## Mean nearest-neighbour distance, minimum optical phonon frequency and transverse speed of sound of crystals that contain silver, calculated values

The following table holds 16 crystals that contain silver together with their mean nearest-neighbour distance, minimum optical phonon frequency and transverse speed of sound, all calculated by me with PET-OMat-S in UPET.

```
crystal	structure	mean nearest-neighbour distance (Å)	min. optical phonon at Γ (cm⁻¹)	transverse speed of sound (km/s)
YCoAgB2	I-4m2	2.1904	128	3.226
Co2AgRh	P3m1	2.5207	60	2.531
MnCuAgSiTe4	I-4	2.6271	42	1.769
Zr2CoAg	Amm2	2.6502	93	1.775
Nb5Ag3	C2/m	2.6641	33	1.950
In2AgAsSe2	I-4m2	2.6670	34	1.792
Ag2GePbS4	C2/m	2.6694	-77	1.689
AlAgRhRu	F-43m	2.6772	128	2.284
CuAg	Pmmn	2.6779	64	1.625
In2NiAg	C2/m	2.6854	31	1.833
InCuAgPd	P3m1	2.7212	61	1.591
NiAg3	P4/mmm	2.7269	88	1.647
TaNbAgMo3	Cmm2	2.7659	19	1.830
CuAg5Sn2	Pmm2	2.9074	31	1.139
AgAu3	Cu3Au type	2.9350	78	1.040
GdAgPb	P6_3/mmc	3.0230	-66	1.687
```

Crystals with a larger mean nearest-neighbour distance mostly have a lower transverse speed of sound. One counterexample is AlAgRhRu compared with MnCuAgSiTe4. Its mean nearest-neighbour distance is larger (2.6772 Å versus 2.6271 Å), while its transverse speed of sound is higher (2.284 km/s versus 1.769 km/s). Among these crystals, the mean nearest-neighbour distance of GdAgPb is largest, at 3.0230 Å, while that of YCoAgB2 is smallest, at 2.1904 Å.

A negative entry in this phonon table stands for an imaginary frequency, so I conclude that the structure is not stable in this form. I cannot tell from these calculations whether every crystal here can actually be made. Some of them are known only on paper.